For 8 crystals that contain bismuth, the bulk modulus, elastic constant C33 and longitudinal speed of sound were calculated with MACE-MPA-0 in MACE. The values are collected in the following table. Unlike the other columns, the mean atomic mass is obtained from the formula rather than from the calculations.

```
crystal    structure  bulk modulus (GPa)  C33 (GPa)  longitudinal speed of sound (km/s)  mean atomic mass (u)
ScRuBi2O6     P4/mmm                 160      262.8                                 5.3                 66.00
RuBiO3           R3c                 123      116.0                                 4.3                 71.61
CuBiO3          R-3c                  78       78.0                                 4.1                 64.10
NiRuBi2        P-3m1                  97      131.3                                 3.5                144.43
ZnInNiBi        P3m1                  57      105.4                                 3.2                111.97
Cd3BiO8         R-3m                  25       88.0                                 3.0                 56.18
Bi2SbTe2S      P-3m1                  50       49.3                                 2.9                137.83
BaAuBi      P6_3/mmc                  36       44.9                                 2.6                181.09
```

The longitudinal speed of sound and the bulk modulus tend to rise together: where the longitudinal speed of sound is higher, the bulk modulus is mostly higher too. The trend does not hold for CuBiO3 and NiRuBi2. Although the longitudinal speed of sound of CuBiO3 is higher, at 4.1 km/s compared with 3.5 km/s, its bulk modulus is lower: 78 GPa against 97 GPa. Of all entries, ScRuBi2O6 shows the highest longitudinal speed of sound and BaAuBi the lowest, with values of 5.3 km/s and 2.6 km/s.